We calculated estimated Vickers hardness, Poisson's ratio, volume per atom and Debye temperature for 8 crystals that contain arsenic. The method was PET-OMat-S and the program was UPET. The results are collected in the table below.

| crystal | estimated Vickers hardness (GPa) | Poisson's ratio | volume per atom (Å³) | elastic Debye temperature (K) |
|---|---|---|---|---|
| B4AsP3 (I-42m) | 21.08 | 0.13 | 12.3 | 885 |
| Al3GaB2As4P2 (Cm) | 7.61 | 0.25 | 19.1 | 447 |
| Al4SbAsP2 (Cm) | 5.87 | 0.26 | 23.6 | 401 |
| Al5Sb2As2P (Cm) | 5.39 | 0.26 | 25.4 | 351 |
| Al5GaSb2As4 (Cm) | 5.34 | 0.25 | 25.6 | 332 |
| AlGa3Sb2As2 (Fmm2) | 5.01 | 0.24 | 26.9 | 288 |
| AlIn4BAs5P (Cm) | 4.64 | 0.28 | 25.0 | 281 |
| AlGaIn2Sb3As (Pmm2) | 3.57 | 0.27 | 31.5 | 227 |

- For most crystals here, the Debye temperature and the volume per atom change in opposite directions. A higher Debye temperature usually comes with a smaller volume per atom.
- The tendency does not hold everywhere. Take Al5GaSb2As4 and AlIn4BAs5P. The Debye temperature of Al5GaSb2As4 is 332 K and that of AlIn4BAs5P is 281 K, so Al5GaSb2As4 has the higher Debye temperature. Even so, the volume per atom of Al5GaSb2As4 is larger than that of AlIn4BAs5P, 25.6 Å³ compared with 25.0 Å³.
- Of the crystals in the table, 3 contain boron. These have a mean volume per atom of 18.8 Å³. The other crystals have a mean of 26.6 Å³.